### Calculated distance to the site's neighbours and change in volume per atom for bismuth-doped crystals

The table lists distance to the site's neighbours and change in volume per atom for 17 bismuth-doped crystals. We compute every value with MACE-MPA-0, running MACE 0.3.16.

```
crystal      crystal structure                      defect  mean distance to neighbours (Å)  change in volume (%)
Sn3N4                     P31c  Bi-doped, cell of 28 atoms                           2.2089                   1.5
SnSiO4                    Cmmm  Bi-doped, cell of 48 atoms                           2.1774                   1.7
SiGeO4                    Cmmm  Bi-doped, cell of 24 atoms                           2.1030                   7.4
TiSi                      Pnma  Bi-doped, cell of 32 atoms                           2.7449                   3.1
BeSiN2                  Pna2_1  Bi-doped, cell of 64 atoms                           2.1472                   2.9
MgTe                  wurtzite  Bi-doped, cell of 36 atoms                           3.1211                   1.5
CaMgSi2Ge2                 R3m  Bi-doped, cell of 24 atoms                           2.7651                   3.3
Sn2PbTeSe2                P2_1  Bi-doped, cell of 24 atoms                           3.1249                   0.1
Ge3N4                   P6_3/m  Bi-doped, cell of 28 atoms                           2.1483                   4.7
Mg2Hg2TeSe3               P3m1  Bi-doped, cell of 32 atoms                           2.7892                   0.4
Hf3Sb                 P6_3/mmc  Bi-doped, cell of 24 atoms                           3.1522                   0.9
GaN                   wurtzite  Bi-doped, cell of 36 atoms                           2.2486                   3.5
Si3N4                   P6_3/m  Bi-doped, cell of 28 atoms                           2.1071                   6.4
HgTe               zinc blende  Bi-doped, cell of 32 atoms                           2.8662                   0.2
HfSnO4                    Cmmm  Bi-doped, cell of 24 atoms                           2.2398                   3.0
ZrO2                  P4_2/nmc  Bi-doped, cell of 24 atoms                           2.2702                   3.2
Li2TaNbO6                 Amm2  Bi-doped, cell of 40 atoms                           2.2288                   2.1
```

Distance to the site's neighbours and change in volume per atom tend to pull in opposite directions here: a larger distance to the site's neighbours usually comes with a smaller change in volume per atom. Compare Bi-doped CaMgSi2Ge2 with Bi-doped Sn3N4. With 2.7651 Å against 2.2089 Å, Bi-doped CaMgSi2Ge2 has the larger distance to the site's neighbours, yet its change in volume per atom of 3.3 % comes out larger than the 1.5 % we find for Bi-doped Sn3N4. We also see it for Bi-doped GaN compared with Bi-doped BeSiN2: Bi-doped GaN has the larger distance to the site's neighbours, 2.2486 Å to 2.1472 Å, while its change in volume per atom of 3.5 % is larger than the 2.9 % we get for Bi-doped BeSiN2. Compare Bi-doped BeSiN2 and Bi-doped Si3N4. Their distance to the site's neighbours is nearly equal (2.1472 Å and 2.1071 Å), while their change in volume per atom is clearly apart (2.9 % and 6.4 %). Group the 4 crystals that contain tellurium together, and their mean distance to the site's neighbours comes to 2.9754 Å. The rest come to 2.3493 Å. Bi-doped Hf3Sb has the largest distance to the site's neighbours in the table, 3.1522 Å, and Bi-doped SiGeO4 has the smallest, 2.1030 Å.